Table of band gap, effective hole mass and effective electron mass for crystals that contain nitrogen

The values below are calculated, not measured. They give the band gap, effective hole mass and effective electron mass of 12 crystals that contain nitrogen, from r2SCAN+D3(BJ) runs in the unnamed code.

```
crystal,structure,band gap (eV),hole mass (mₑ),electron mass (mₑ)
H2C4NO,P2_1/c,3.32,2.457,2.900
H4C8N,P-1,1.53,3.014,2.132
H4SeCN2,Pmc2_1,3.21,1.129,2.102
Na3V6N11,P4bm,1.04,1.628,1.594
H4CN2O,P2_12_12,6.01,3.629,0.947
Au2C2SN2O,Pm,1.90,0.922,0.907
SiC3N4,Pm,1.78,0.702,0.726
Si3CN4,Pm,1.26,0.613,0.522
YSc2Ga2N5,Imm2,1.24,0.441,0.358
YSc2InN4,I-4m2,1.16,0.426,0.338
InAlN2,P3m1,1.40,0.495,0.176
AlIn3N4,Pm,0.76,0.288,0.108
```

- Crystals with a larger effective electron mass mostly have a larger effective hole mass as well. There are exceptions.
- H4CN2O and H2C4NO are a counterexample. With 2.900 mₑ against 0.947 mₑ, H2C4NO has the larger effective electron mass. But its effective hole mass is smaller: 2.457 mₑ, against 3.629 mₑ for H4CN2O.
- Of all crystals here, H2C4NO has the largest effective electron mass. Its value is 2.900 mₑ. The smallest effective electron mass belongs to AlIn3N4, with 0.108 mₑ.

The calculations say nothing about whether each crystal can be made. Some of them exist only on paper.